Data brief: band gap and volume per atom of crystals that contain calcium

The band gap and volume per atom of 13 crystals that contain calcium were computed at the PBEsol level with the unnamed plane-wave code. The table below gives the results. No calculation was needed for the mean atomic mass, which followed from the formula.

| crystal | structure | band gap (eV) | volume per atom (Å³) | mean atomic mass (u) |
|---|---|---|---|---|
| CaZn5CdPd5 | P3m1 | 0.0 | 16.96 | 84.29 |
| CaNiBN | P4/nmm | 0.0 | 11.45 | 30.90 |
| CaPtO3 | Cmcm | 1.2 | 11.28 | 56.63 |
| CaCdAsH | P4/mmm | 0.0 | 19.41 | 57.10 |
| Ca2MgN2 | Cc | 0.9 | 15.85 | 26.49 |
| Ca4In4Sb3As | R3m | 0.3 | 29.57 | 88.32 |
| CaPb2 | P6_3/mmc | 0.0 | 30.84 | 151.49 |
| CaMnAsBr | Pmm2 | 0.0 | 23.49 | 62.46 |
| Ca3CdF8 | Pm-3m | 5.0 | 13.22 | 32.05 |
| CaCo2Ge2 | I4/mmm | 0.0 | 15.63 | 60.64 |
| SrCaTa2O6 | I-42m | 0.0 | 12.59 | 58.56 |
| Ca3V2O8 | C2/m | 3.4 | 12.81 | 26.93 |
| Ca3ZrHf2O9 | P4/mmm | 3.5 | 13.60 | 47.50 |

A larger volume per atom tended to go with a higher mean atomic mass. An exception appeared between Ca2MgN2 and CaPtO3. The volume per atom was 15.85 Å³ for Ca2MgN2 and 11.28 Å³ for CaPtO3, but the mean atomic mass was 26.49 u and 56.63 u, so the mean atomic mass of Ca2MgN2 was lower. Likewise, Ca3ZrHf2O9 showed the larger volume per atom (13.60 Å³, compared with 12.59 Å³ for SrCaTa2O6), while its mean atomic mass was lower (47.50 u, compared with 58.56 u).